## Data set on films with (100) faces, with surface energy, mean nearest-neighbour distance and density of states near the Fermi level

This entry records surface energy, mean nearest-neighbour distance and density of states near the Fermi level of 14 films with (100) faces. The values were calculated with r2SCAN, using VASP 6.6.1.

<table>
<tr><th>crystal</th><th>crystal structure</th><th>film</th><th>surface energy (J/m²)</th><th>mean nearest-neighbour distance (Å)</th><th>DOS within 0.2 eV of the Fermi level (states/eV per atom)</th></tr>
<tr><td>RuC2(100)</td><td>Pmmn</td><td>6.4 Å</td><td>3.160</td><td>1.6320</td><td>0.591</td></tr>
<tr><td>Si3GeC2(100)</td><td>I-4m2</td><td>9.7 Å</td><td>1.183</td><td>1.9511</td><td>0.137</td></tr>
<tr><td>CoP(100)</td><td>Pnma</td><td>7.5 Å</td><td>2.234</td><td>2.1767</td><td>0.528</td></tr>
<tr><td>Co2NiSi6(100)</td><td>I4/mmm</td><td>7.5 Å</td><td>1.830</td><td>2.2931</td><td>0.510</td></tr>
<tr><td>CoPtSiGe(100)</td><td>Pmn2_1</td><td>8.7 Å</td><td>1.904</td><td>2.3134</td><td>0.519</td></tr>
<tr><td>HfNiGe2(100)</td><td>Pmn2_1</td><td>3.9 Å</td><td>1.195</td><td>2.4001</td><td>0.348</td></tr>
<tr><td>Al4CuRu(100)</td><td>I422</td><td>8.9 Å</td><td>1.767</td><td>2.5065</td><td>0.503</td></tr>
<tr><td>YCuAs2(100)</td><td>P4/nmm</td><td>7.7 Å</td><td>1.133</td><td>2.5332</td><td>0.165</td></tr>
<tr><td>Ti2Ag2SiGe(100)</td><td>Pmn2_1</td><td>7.6 Å</td><td>1.662</td><td>2.5459</td><td>0.819</td></tr>
<tr><td>TiNbSi3Ge(100)</td><td>C2</td><td>4.2 Å</td><td>1.541</td><td>2.5617</td><td>0.462</td></tr>
<tr><td>Cu3Ge(100)</td><td>Pmmn</td><td>6.2 Å</td><td>1.104</td><td>2.5680</td><td>0.383</td></tr>
<tr><td>WMo5(100)</td><td>C2/m</td><td>7.7 Å</td><td>3.269</td><td>2.5831</td><td>0.901</td></tr>
<tr><td>Nb3Al8(100)</td><td>C2/m</td><td>13.8 Å</td><td>1.997</td><td>2.6982</td><td>0.344</td></tr>
<tr><td>Hf2Al3(100)</td><td>Fdd2</td><td>9.5 Å</td><td>1.937</td><td>2.7099</td><td>0.643</td></tr>
</table>

Where the density of states near the Fermi level was higher, the surface energy was mostly higher too. The comparison of Ti2Ag2SiGe(100) with Nb3Al8(100) ran the other way. With 0.819 states/eV per atom against 0.344 states/eV per atom, Ti2Ag2SiGe(100) had the higher density of states near the Fermi level, yet its surface energy of 1.662 J/m² was lower than the 1.997 J/m² of Nb3Al8(100). Crystals that contain germanium, 6 in all, averaged 1.431 J/m² in surface energy, against 2.166 J/m² for the remaining ones.